Substitution energy, change in volume per atom and distance to the site's neighbours for a set of point defects in crystals that contain oxygen

This table holds calculated substitution energy, change in volume per atom and distance to the site's neighbours for 13 point defects in crystals that contain oxygen. The calculations used SevenNet-l3i5 and were run in SevenNet 0.13.0.

```json
[
  {"crystal": "Mg5ZnO6", "crystal structure": "C2/m", "defect": "P-doped, cell of 24 atoms", "substitution energy (eV)": 6.105, "change in volume (%)": 7.286, "mean distance to neighbours (Å)": 2.316},
  {"crystal": "BaSrTi2O6", "crystal structure": "P4mm", "defect": "N-doped, cell of 30 atoms", "substitution energy (eV)": 4.937, "change in volume (%)": 0.109, "mean distance to neighbours (Å)": 1.940},
  {"crystal": "TiSiO4", "crystal structure": "C2", "defect": "Ga-doped, cell of 36 atoms", "substitution energy (eV)": 4.512, "change in volume (%)": 1.705, "mean distance to neighbours (Å)": 1.822},
  {"crystal": "NaLiAl2O4", "crystal structure": "C2/m", "defect": "Ba-doped, cell of 32 atoms", "substitution energy (eV)": 3.628, "change in volume (%)": 16.465, "mean distance to neighbours (Å)": 2.605},
  {"crystal": "YScO3", "crystal structure": "R32", "defect": "Cl-doped, cell of 30 atoms", "substitution energy (eV)": 3.419, "change in volume (%)": 4.566, "mean distance to neighbours (Å)": 2.682},
  {"crystal": "Sr4SnO6", "crystal structure": "R-3c", "defect": "Bi-doped, cell of 44 atoms", "substitution energy (eV)": 2.502, "change in volume (%)": 1.718, "mean distance to neighbours (Å)": 2.262},
  {"crystal": "SrPd3O4", "crystal structure": "Pm-3n", "defect": "P-doped, cell of 32 atoms", "substitution energy (eV)": 2.356, "change in volume (%)": 2.494, "mean distance to neighbours (Å)": 2.177},
  {"crystal": "ScAlO3", "crystal structure": "R32", "defect": "Ti-doped, cell of 40 atoms", "substitution energy (eV)": 1.597, "change in volume (%)": -0.750, "mean distance to neighbours (Å)": 2.071},
  {"crystal": "SiGeSn2O8", "crystal structure": "Cmmm", "defect": "In-doped, cell of 24 atoms", "substitution energy (eV)": 1.436, "change in volume (%)": 0.797, "mean distance to neighbours (Å)": 2.132},
  {"crystal": "GeO2", "crystal structure": "Pnnm", "defect": "F-doped, −1% biaxial strain in the (100) plane, cell of 24 atoms", "substitution energy (eV)": 0.238, "change in volume (%)": 1.789, "mean distance to neighbours (Å)": 2.076},
  {"crystal": "Mg3Zn5O8", "crystal structure": "P3m1", "defect": "Ga-doped, cell of 48 atoms", "substitution energy (eV)": -0.313, "change in volume (%)": 0.120, "mean distance to neighbours (Å)": 1.903},
  {"crystal": "MgZnO2", "crystal structure": "P3m1", "defect": "Y-doped, −1.5% biaxial strain in the (0001) plane, cell of 36 atoms", "substitution energy (eV)": -0.323, "change in volume (%)": 1.562, "mean distance to neighbours (Å)": 2.135},
  {"crystal": "TiO2", "crystal structure": "P3_121", "defect": "Hf-doped, cell of 27 atoms", "substitution energy (eV)": -0.812, "change in volume (%)": 2.195, "mean distance to neighbours (Å)": 1.949}
]
```

Where the distance to the site's neighbours is larger, the change in volume per atom is mostly larger too. An exception: Ti-doped ScAlO3 has a larger distance to the site's neighbours than Ga-doped TiSiO4 (2.071 Å against 1.822 Å), yet its change in volume per atom of −0.750 % is smaller than the 1.705 % of Ga-doped TiSiO4. Y-doped MgZnO2 is another exception. It has the larger distance to the site's neighbours (2.135 Å against 1.949 Å for Hf-doped TiO2), but its change in volume per atom is smaller: 1.562 % against 2.195 %. All defects are neutral, and their energies refer to atoms exchanged with the pure elements.